The mean nearest-neighbour distance, formation energy, band gap and density of crystals that contain gallium

The table below lists the mean nearest-neighbour distance, formation energy, band gap and density of 11 crystals that contain gallium, all calculated with r2SCAN in VASP.

\begin{tabular}{lrrrrr}
\hline
crystal & structure & mean nearest-neighbour distance (Å) & formation energy (eV/atom) & band gap (eV) & density (g/cm³) \\
\hline
Al3GaB2N6 & P3m1 & 1.7249 & -1.09 & 4.1 & 3.89 \\
ScNb2GaO8 & C222 & 1.9560 & -2.95 & 2.5 & 4.64 \\
Al4GaAsP4 & R3m & 2.3743 & -0.67 & 1.7 & 2.99 \\
Al4GaAs3N2 & I-4m2 & 2.2138 & -0.56 & 1.4 & 4.16 \\
AlGa4SbAs4 & Cm & 2.4721 & -0.43 & 0.7 & 5.05 \\
Ga4InSb5 & Cm & 2.6713 & -0.22 & 0.2 & 5.54 \\
Al3GaSe4 & I-42m & 2.5569 & -0.40 & 0.0 & 4.07 \\
Ga2In3Tl3C6 & Pm & 2.1461 & 1.07 & 0.0 & 8.09 \\
Ga3InAs4 & Pm-3m & 2.7173 & -0.03 & 0.0 & 6.45 \\
LiGa2Cd & P2/m & 2.7532 & -0.11 & 0.0 & 6.06 \\
Cr3GaN & Pm-3m & 2.0592 & -0.11 & 0.0 & 7.24 \\
\hline
\end{tabular}

A tendency can be seen for the formation energy to be lower in crystals whose band gap is larger. Compared with ScNb2GaO8, Al3GaB2N6 has the larger band gap (4.1 eV against 2.5 eV). Even so, its formation energy is higher: -1.09 eV/atom against -2.95 eV/atom.